This table holds calculated ionisation energy, electron affinity and minimum direct gap for 19 sheets that contain iodine. The method was HSE06@PBE, and the program GPAW. The structures used were those relaxed previously with PBE+D3(BJ), a separate method.

```
crystal,form,ionisation energy (eV),electron affinity (eV),minimum direct gap (eV)
Li4I2O,2 layers,6.7,1.140,5.7
LaIO,2 layers,7.1,1.929,5.2
LaYI2O2,single layer,6.9,2.151,5.0
YIO,3 layers,6.9,2.256,4.8
LiIO4,2 layers,9.7,5.645,4.0
SrPbI2Br2,single layer,7.1,3.571,4.0
SI2O6,single layer,8.3,4.924,3.5
CdI2,2 layers,6.8,3.622,3.4
MgZnI4,single layer,6.8,3.822,3.3
SnPbI4,single layer,6.3,3.510,3.2
MgPb3I8,2 layers,6.5,3.349,3.2
BiI3,2 layers,6.8,3.710,3.2
CdGeI4,2 layers,6.3,3.655,3.1
PbI2,4 layers,6.5,3.646,2.9
BiSbI6,2 layers,6.5,3.700,2.9
BiSbS2I2,2 layers,6.7,4.379,2.3
BiSbSe2I2,single layer,6.4,4.278,2.2
InAgI4,single layer,6.3,4.662,1.9
LiAuI4,single layer,6.7,5.130,1.6
```

Among these crystals the minimum direct gap is largest for Li4I2O (5.7 eV) and smallest for LiAuI4 (1.6 eV). In general, the ionisation energy is higher where the minimum direct gap is larger. One departure from this concerns SnPbI4 and LiAuI4. Although the minimum direct gap of SnPbI4 is larger, at 3.2 eV against 1.6 eV, its ionisation energy is lower, at 6.3 eV against 6.7 eV. Another exception is found for Li4I2O and SI2O6. Although Li4I2O has the larger minimum direct gap (5.7 eV, against 3.5 eV for SI2O6), its ionisation energy of 6.7 eV is lower than that of SI2O6, which is 8.3 eV. Averaged over the 6 crystals that contain oxygen, the minimum direct gap is 4.7 eV, against 2.9 eV for the remaining crystals.